The table below lists the maximum zone-centre phonon frequency without LO shift and mean nearest-neighbour distance of 14 crystals of space group I4/mmm, all calculated with PET-OMat-S in UPET 0.3.1.

```
crystal,"max. phonon at Γ, no LO shift (cm⁻¹)",mean nearest-neighbour distance (Å)
SrC2,1851,1.7656
YSc2InN4,523,2.3204
ThCu2Si2,388,2.5583
Co4RuSi10,374,2.3306
SrAl4,354,2.8090
SrLi2Ga2,330,2.7306
V3Cu2,301,2.5368
TaNi2,248,2.5954
NbW8,247,2.7504
Ga4Ni,228,2.4560
AgRu3,216,2.7119
CoAgSn,212,2.6507
ScAu2,207,2.8858
TiAu2,204,2.8137
```

A higher maximum zone-centre phonon frequency without LO shift tends to go with a smaller mean nearest-neighbour distance in this table. One pair that breaks the pattern is SrAl4 and Ga4Ni. Although SrAl4 has a higher maximum zone-centre phonon frequency without LO shift (354 cm⁻¹, compared with 228 cm⁻¹ for Ga4Ni), its mean nearest-neighbour distance is larger (2.8090 Å, compared with 2.4560 Å).